**Films with (10-10) faces and their calculated mean nearest-neighbour distance, minimum direct gap, ionisation energy and electron affinity**

Using r2SCAN+D3(BJ) in the unnamed code, we obtain the mean nearest-neighbour distance, minimum direct gap, ionisation energy and electron affinity of 7 films with (10-10) faces. The table below lists the results.

```
crystal          crystal structure                    film  mean nearest-neighbour distance (Å)  minimum direct gap (eV)  ionisation energy (eV)  electron affinity (eV)
Li2SnF6(10-10)               P-31m                  17.5 Å                                 1.96                    6.446                    9.34                   2.941
SiO2(10-10)                      –   7 Å, O at the surface                                 1.56                    2.752                    7.63                   4.873
Si5S2O8(10-10)                   –   7 Å, S at the surface                                 1.68                    1.823                    6.91                   5.092
Si5Se2O8(10-10)                  –  7 Å, Se at the surface                                 1.73                    1.862                    6.39                   4.529
CdCN2(10-10)                  R-3m                   6.1 Å                                 1.45                    0.810                    5.40                   4.594
AlCuO2(10-10)             P6_3/mmc                   9.9 Å                                 1.85                    2.409                    4.82                   3.068
ScInN2(10-10)                 R-3m                   3.8 Å                                 2.13                    0.631                    4.43                   3.806
```

- ScInN2(10-10) has the largest mean nearest-neighbour distance in the table, 2.13 Å, and CdCN2(10-10) has the smallest, 1.45 Å.
- Crystals with a larger mean nearest-neighbour distance tend to have a smaller electron affinity, though the relation is not strict.
- Compared with CdCN2(10-10), Si5S2O8(10-10) has a larger mean nearest-neighbour distance, 1.68 Å against 1.45 Å, but an electron affinity that is larger, 5.092 eV against 4.594 eV.